# Crystals of two elements: degree of spin polarisation near the Fermi level and density

Here we look at 11 crystals of two elements. For each of them the table gives the degree of spin polarisation near the Fermi level and density, calculated with PBE in VASP.

```
crystal            degree of spin polarisation (%)  density (g/cm³)
Ni2Pd (P-3m1)                                 77.2            9.831
GdNi (Cmcm)                                    1.5            8.684
VAg3 (Cu3Au type)                             33.9            8.828
Co3Ir2 (Immm)                                 28.3           14.919
CrPb (NiAs type)                              12.7            9.148
FeAg (P4/mmm)                                 70.5            9.038
AlCo (C2/m)                                   24.4            5.901
Ni7Pd (Pmmm)                                  80.0            9.335
NiRu (Cmmm)                                    8.4           10.398
FeAg3 (Pmm2)                                  67.6            9.526
PrMg (CsCl type)                              87.6            4.634
```

If we compare the degree of spin polarisation near the Fermi level with the density, no clear pattern appears in this set of crystals.